### Summary of density of states near the Fermi level and surface energy across films that contain gold

Calculated density of states near the Fermi level and surface energy for 14 films that contain gold are tabulated here. Method: PBE, program: GPAW 26.7.0.

```
crystal          crystal structure    film  DOS within 0.2 eV of the Fermi level (states/eV per atom)  surface energy (J/m²)
CoAu(110)                   P4/mmm   5.9 Å                                                        1.6                   1.75
Hf4CuAu(100)                  C2/m  22.9 Å                                                        1.0                   2.64
CoAuAs2S2(100)                P2_1   5.9 Å                                                        0.6                   0.41
AuRhPb4(100)                  I422  14.2 Å                                                        0.6                   0.37
AuSbTe2(11-20)                 R3m   6.2 Å                                                        0.5                   0.27
Mg5Au(10-10)                   R32   7.7 Å                                                        0.5                   0.64
AuSn4(001)                    Ccce  10.0 Å                                                        0.5                   0.41
AuPdSn2(11-20)               P-3m1   6.3 Å                                                        0.5                   0.75
NiAuSn2(11-20)               P-3m1   4.2 Å                                                        0.4                   0.70
MgAlAu2(10-10)            P6_3/mmc  11.5 Å                                                        0.3                   1.38
ZnAuGe2(100)                Pmn2_1   8.0 Å                                                        0.3                   0.35
AgAu(10-10)                   R-3m   5.1 Å                                                        0.3                   0.79
CuAgAu2Sn2(100)               Immm   8.1 Å                                                        0.3                   0.62
GaAu(100)                     Pnma  12.4 Å                                                        0.3                   0.75
```

This table shows no consistent relation between the surface energy and the density of states near the Fermi level. The surface energy spans 0.27 J/m² (AuSbTe2(11-20)) to 2.64 J/m² (Hf4CuAu(100)).